For 12 crystals that contain hafnium, the densities of states near the Fermi level were computed with r2SCAN. The program used was GPAW 26.7.0. The table summarises the results. Unlike the other columns, the mean atomic mass does not come from the calculations but from the formula of each crystal.

```
crystal     structure  mean atomic mass (u)  DOS within 0.2 eV of the Fermi level (states/eV per atom)
K2HfMoO6       P4/mmm                  44.9                                                       0.11
HfAl3          I4/mmm                  64.9                                                       0.27
HfTiSi4          F222                  56.4                                                       0.32
Hf3V3C4          P3m1                  73.6                                                       0.35
Hf2Ti3N5         Immm                  57.1                                                       0.37
HfTaWN3          P3m1                  97.6                                                       0.38
Hf4CN            Cmmm                 123.3                                                       0.41
HfNbCo4Si4       Cmmm                  61.9                                                       0.42
HfNb3Mo2C3       P3m1                  76.1                                                       0.47
HfF2           I4/mmm                  72.2                                                       0.53
ZrHf5C2            C2                 126.0                                                       0.64
HfNi4Sn         F-43m                  88.7                                                       0.76
```

The density of states near the Fermi level ranges from 0.11 states/eV per atom for K2HfMoO6 to 0.76 states/eV per atom for HfNi4Sn. In most cases, a crystal whose density of states near the Fermi level is higher also has a mean atomic mass that is higher. Not every crystal fits this picture. For HfF2 the density of states near the Fermi level is 0.53 states/eV per atom, which is higher than the 0.38 states/eV per atom of HfTaWN3, but for HfTaWN3 the mean atomic mass is 97.6 u, and that of HfF2, 72.2 u, is lower. HfNbCo4Si4 and Hf3V3C4 likewise do not follow the pattern. Of the two, HfNbCo4Si4 has the higher density of states near the Fermi level (0.42 states/eV per atom, compared with 0.35 states/eV per atom for Hf3V3C4). Its mean atomic mass, however, is lower, with 61.9 u for HfNbCo4Si4 and 73.6 u for Hf3V3C4.